**Crystals of space group Cmmm, mean nearest-neighbour distance, density, minimum optical phonon frequency and maximum zone-centre phonon frequency without LO shift**

The table lists the mean nearest-neighbour distance, density, minimum optical phonon frequency and maximum zone-centre phonon frequency without LO shift of 6 crystals of space group Cmmm, calculated with MACE-MPA-0 in MACE.

| crystal | mean nearest-neighbour distance (Å) | density (g/cm³) | min. optical phonon at Γ (cm⁻¹) | max. phonon at Γ, no LO shift (cm⁻¹) |
|---|---|---|---|---|
| TaGa | 2.8076 | 12.39 | 61.41 | 196 |
| Fe2NiPt | 2.6232 | 11.75 | 99.64 | 256 |
| HfTaO4 | 2.0579 | 9.48 | 78.65 | 602 |
| Zr2InCuAu | 2.7429 | 9.44 | 58.56 | 219 |
| Ba2CaHf3O9 | 2.2455 | 7.59 | -130.11 | 791 |
| ZnCu3O4 | 2.0180 | 6.79 | -243.72 | 462 |

Highest value of density: TaGa, 12.39 g/cm³. Lowest value: ZnCu3O4, 6.79 g/cm³. Crystals with a higher density mostly have a higher minimum optical phonon frequency as well.

Compare TaGa with Fe2NiPt: the density is 12.39 g/cm³ and 11.75 g/cm³, so TaGa has the higher density. The minimum optical phonon frequency of TaGa (61.41 cm⁻¹) is nevertheless lower than that of Fe2NiPt (99.64 cm⁻¹). For the 3 crystals that contain oxygen, the density averages 7.95 g/cm³, compared with 11.19 g/cm³ for all others. Negative values in the phonon table are to be read as imaginary frequencies. They indicate that this form of the structure is not stable.